Each row holds one of 10 point defects in crystals that contain palladium, with its change in volume per atom and distance to the site's neighbours as calculated by EAM in LAMMPS.

| crystal | crystal structure | defect | change in volume (%) | mean distance to neighbours (Å) |
|---|---|---|---|---|
| AuPd | P4/nmm | Cu-doped, cell of 32 atoms | −0.48 | 2.7782 |
| Ti2PdPt9 | P4/mmm | Co-doped, cell of 24 atoms | −1.23 | 2.7506 |
| Pd2Pt | P-3m1 | Cu-doped, cell of 27 atoms | −0.88 | 2.7218 |
| CuPd7 | Fm-3m | Co-doped, cell of 32 atoms | −0.14 | 2.7205 |
| FeCoPd2 | Pmmm | Cu-doped, cell of 32 atoms | 0.06 | 2.6675 |
| Cu3Pd | Cu3Au type | 3.7% Au | 1.31 | 2.6602 |
| FeCo3Pd2 | P3m1 | 16.7% Cu | 0.15 | 2.6581 |
| CoPd | P3m1 | 6.25% Fe | 0.06 | 2.6542 |
| Co3Pd | P-6m2 | 11.1% Pt | −0.33 | 2.6123 |
| Co9Pd5 | P3m1 | 11.1% Fe | 0.19 | 2.6043 |

Crystals with a larger distance to the site's neighbours mostly have a smaller change in volume per atom. Cu3Pd with 3.7% Au and Co3Pd with 11.1% Pt run against this tendency: Cu3Pd with 3.7% Au has the larger distance to the site's neighbours (2.6602 Å against 2.6123 Å), yet its change in volume per atom is larger (1.31 % against −0.33 %). The distance to the site's neighbours hardly separates Cu3Pd with 3.7% Au (2.6602 Å) from FeCo3Pd2 with 16.7% Cu (2.6581 Å), yet their changes in volume per atom differ clearly, at 1.31 % and 0.15 %.